The table below lists the Poisson's ratio and estimated Vickers hardness of 8 crystals of space group I-4m2, calculated with PET-MAD-S 1.6 in UPET 0.3.1.

```
crystal	Poisson's ratio	estimated Vickers hardness (GPa)
AlGa2P3	0.245	7.3
AlGa2As3	0.245	6.1
AlGa2N3	0.249	17.8
Al5As4P	0.253	6.2
AlGa2Sb3	0.266	4.1
GaIn2SbAs2	0.281	4.1
AlIn2SbP2	0.297	4.3
In3SbAs2	0.302	3.5
```

In the majority of cases, the crystals of higher estimated Vickers hardness are those of lower Poisson's ratio. An exception is AlGa2N3. Its estimated Vickers hardness (17.8 GPa) is higher than that of AlGa2As3 (6.1 GPa), yet its Poisson's ratio, 0.249, is higher than the 0.245 of AlGa2As3. Of the crystals in the table, 3 contain indium. Their Poisson's ratio averages 0.293, against 0.252 for the others.